The table gives calculated values of the band gap and mean nearest-neighbour distance for 10 crystals of space group P1. The calculations were done in CP2K with PBE.

```
crystal      band gap (eV)  mean nearest-neighbour distance (Å)
Al3Ga2InSb6           0.36                                 2.71
HfSnSe2S2             0.00                                 2.63
Ru2Os2GeSn3           0.00                                 2.59
Ga4In2As3P3           0.27                                 2.46
NiRuSiGe              0.00                                 2.41
Si5Ge3                0.00                                 2.39
Hf2TiGeO8             2.98                                 1.91
CaAlGa3O7             2.70                                 1.86
ZrTiSi2N4O2           2.67                                 1.73
SiO2                  6.24                                 1.63
```

As a rough trend, the mean nearest-neighbour distance is smaller for crystals whose band gap is larger. Al3Ga2InSb6 departs from this tendency: its band gap is larger than that of NiRuSiGe (0.36 eV against 0.00 eV), yet its mean nearest-neighbour distance is larger (2.71 Å against 2.41 Å).